**Crystals of two elements: densities of states at the Fermi level**

Listed here are 10 crystals of two elements with their densities of states at the Fermi level, calculated at the PW91 level using FLEUR MaX-R8.1. All structures had first been relaxed using PBE. Unlike the other columns, the mean atomic mass was not calculated but derived from the formula of each crystal.

| crystal | DOS at the Fermi level (states/eV per atom) | mean atomic mass (u) |
|---|---|---|
| NbW (Cmmm) | 0.599 | 138 |
| ZnCu7 (P2/m) | 0.288 | 64 |
| NbSi2 (Fddd) | 0.323 | 50 |
| FeCo (CsCl type) | 0.759 | 57 |
| TaNb (Cmmm) | 1.427 | 137 |
| VN (WC type) | 0.140 | 32 |
| TiMo (Cmmm) | 1.199 | 72 |
| CaGa5 (F-43m) | 0.593 | 65 |
| TiSi2 (Fddd) | 0.389 | 35 |
| ZrSi2 (Fddd) | 0.339 | 49 |

Where one crystal has a higher density of states at the Fermi level than another, its mean atomic mass is in most cases higher too. Compared with ZnCu7, TiSi2 has a higher density of states at the Fermi level, 0.389 states/eV per atom against 0.288 states/eV per atom. Its mean atomic mass, however, is lower: 35 u for TiSi2 and 64 u for ZnCu7. FeCo and CaGa5 form another exception. In my results the density of states at the Fermi level of FeCo is 0.759 states/eV per atom and that of CaGa5 is 0.593 states/eV per atom, making it the higher density of states at the Fermi level of the two. The mean atomic mass of FeCo, however, is 57 u, which is lower than the 65 u found for CaGa5. The density of states at the Fermi level does not separate NbW and CaGa5 (0.599 states/eV per atom against 0.593 states/eV per atom), but the mean atomic mass does, at 138 u and 65 u.